**Listing of maximum atomic spin moment and degree of spin polarisation near the Fermi level for crystals of three elements**

All values below come from LDA (VWN) calculations in FLEUR and give the maximum atomic spin moment and degree of spin polarisation near the Fermi level of 13 crystals of three elements. Structure relaxation precedes these calculations and uses PBE.

\begin{tabular}{lrrr}
\hline
crystal & structure & max. spin moment of an atom (μB) & degree of spin polarisation (\%) \\
\hline
NiPt2Rh & P3m1 & 0.827 & 24.2 \\
Al2CoPt & P4/mmm & 0.635 & 0.3 \\
Mn3Co2Ni & P4/mmm & 3.123 & 54.1 \\
MnGaCo2 & Heusler & 2.654 & 72.7 \\
Fe3CoB4 & Pm & 1.197 & 72.7 \\
LaCoO3 & R-3c & 1.185 & 70.9 \\
NiCuPt2 & P-6m2 & 0.794 & 64.8 \\
GaFe2B2 & Cmmm & 1.268 & 8.6 \\
Fe3HgC & Pm-3m & 1.528 & 42.9 \\
FePdRh2 & P4mm & 2.798 & 4.3 \\
Al2CoCu2 & R3m & 0.849 & 36.4 \\
LaMnCo & Imma & 2.649 & 8.3 \\
Mn2ZnCu & P4/mmm & 3.143 & 60.6 \\
\hline
\end{tabular}

Knowing the degree of spin polarisation near the Fermi level of a crystal here says little about its maximum atomic spin moment.